For 10 crystals with the Heusler structure that contain antimony, the shear modulus, elastic constant C44 and longitudinal speed of sound were calculated with PBEsol in VASP 6.6.1, and the results are collected below.

| crystal | shear modulus (GPa) | C44 (GPa) | longitudinal speed of sound (km/s) |
|---|---|---|---|
| CsNa2Sb | 9.77 | 7.40 | 2.9 |
| Ca2HgSb | 13.72 | 21.47 | 3.1 |
| KNa2Sb | 13.82 | 17.83 | 3.6 |
| InNi2Sb | 8.87 | 5.74 | 3.8 |
| KLi2Sb | 16.15 | 12.20 | 3.9 |
| Mg2AgSb | 21.57 | 19.35 | 3.9 |
| Ca2AgSb | 27.63 | 28.30 | 4.1 |
| NaLi2Sb | 24.88 | 33.10 | 4.3 |
| MgNi2Sb | 46.79 | 74.45 | 5.0 |
| MnCo2Sb | 75.55 | 110.18 | 5.5 |

Among these crystals, CsNa2Sb has the lowest longitudinal speed of sound, 2.9 km/s, and MnCo2Sb the highest, 5.5 km/s. The shear modulus and the longitudinal speed of sound largely go together: a higher shear modulus usually comes with a higher longitudinal speed of sound. Not every pair fits, however. Compared with InNi2Sb, Ca2HgSb has the higher shear modulus, 13.72 GPa against 8.87 GPa, and still its longitudinal speed of sound of 3.1 km/s is lower than the 3.8 km/s of InNi2Sb.